**Computed mean nearest-neighbour distance and band gap for a set of films that contain oxygen**

The table below lists the mean nearest-neighbour distance and band gap of 8 films that contain oxygen, all calculated with r2SCAN in VASP.

| crystal | crystal structure | film | mean nearest-neighbour distance (Å) | band gap (eV) |
|---|---|---|---|---|
| KClO3(010) | P2_1/m | 11.2 Å | 1.732 | 5.74 |
| HfSnO4(110) | I4_1md | 9.6 Å | 2.008 | 2.99 |
| BaO(001) | rock salt | 13.7 Å | 2.657 | 2.51 |
| TaNO(001) | C2/m | 12.8 Å | 1.936 | 2.06 |
| TiO2(001) | rutile | 4.4 Å | 1.869 | 1.74 |
| CsO(010) | Immm | 12.7 Å | 2.206 | 1.63 |
| Pr2O3(0001) | P-3m1 | 5.9 Å | 2.374 | 0.50 |
| VO2(001) | P4_2/mnm | 4.2 Å | 1.794 | 0.30 |

Set against each other, the band gaps and mean nearest-neighbour distances of these crystals scatter without a clear pattern. Across the table, band gaps run from 0.30 eV for VO2(001) to 5.74 eV for KClO3(010).